This table contains calculated densities of states near the Fermi level for 17 crystals that contain oxygen. Method: LDA+U. Code: VASP. The atomic positions and cell shapes come from an earlier relaxation with PBE. The mean atomic mass is not a calculated result. It follows from the chemical formula.

```
crystal             mean atomic mass (u)  DOS within 0.2 eV of the Fermi level (states/eV per atom)
V2O3 (R-3c)                        29.98                                                       0.03
La2AlFeO6 (P4/mmm)                 45.66                                                       0.03
FeO (P4_2/mmc)                     35.92                                                       0.09
ZnCuPb2O4 (P4/mmm)                 75.92                                                       0.10
CdCuPb2O4 (P4/mmm)                 81.79                                                       0.11
MgCuPb2O4 (P4/mmm)                 70.78                                                       0.11
CuHgPb2O4 (P4/mmm)                 92.82                                                       0.12
SrCuO2 (Cmcm)                      45.79                                                       0.18
La2TiFeO6 (P4/mmm)                 47.75                                                       0.20
La2FeCoO6 (P4/mmm)                 48.86                                                       0.22
SrCu2O3 (Cmmm)                     43.78                                                       0.31
La2AlRuO6 (I4/m)                   50.19                                                       0.48
Sc2AlRuO6 (I4/m)                   31.40                                                       0.51
FeO (NiAs type)                    35.92                                                       0.51
AlRuBi2O6 (I4/m)                   64.20                                                       0.53
BaSrCrBiO6 (F-43m)                 58.19                                                       0.60
FeO (rock salt)                    35.92                                                       0.64
```

Averaged over the 3 crystals that contain ruthenium, the density of states near the Fermi level is 0.51 states/eV per atom. The average over the others is 0.23 states/eV per atom. Within this set, the mean atomic mass gives no useful indication of the density of states near the Fermi level.